For 8 point defects in crystals that contain manganese we calculated the maximum atomic spin moment and maximum gap near the Fermi level with LAK in VASP 6.6.1. The values are set out in the following table. Structural relaxation was carried out separately, with PBEsol, prior to these calculations.

\begin{tabular}{lrrrr}
\hline
crystal & crystal structure & defect & max. spin moment of an atom (μB) & max. gap near the Fermi level (eV) \\
\hline
MnSe & NiAs type & O interstitial, cell of 37 atoms & 4.28 & 0.354 \\
Mn2SeS & R-3m & Se vacancy, cell of 27 atoms & 4.28 & 1.568 \\
MnS & R-3m & Se-doped, cell of 28 atoms & 4.31 & 1.722 \\
MnCr2O4 & spinel & Bi-doped, cell of 28 atoms & 4.37 & 1.740 \\
TiMnO3 & R3c & Mn vacancy, cell of 39 atoms & 4.40 & 0.610 \\
MnWO4 & P2/c & Mo-doped, cell of 24 atoms & 4.41 & 0.752 \\
MnO & R-3m & Mn vacancy, cell of 27 atoms & 4.46 & 1.739 \\
Li2MnO2 & P-3m1 & 25\% N & 4.49 & 0.456 \\
\hline
\end{tabular}

At the top of the range for maximum gap near the Fermi level is Bi-doped MnCr2O4, with 1.740 eV. At the bottom is the O interstitial in MnSe, with 0.354 eV. In this table there is no clear relationship between maximum atomic spin moment and maximum gap near the Fermi level.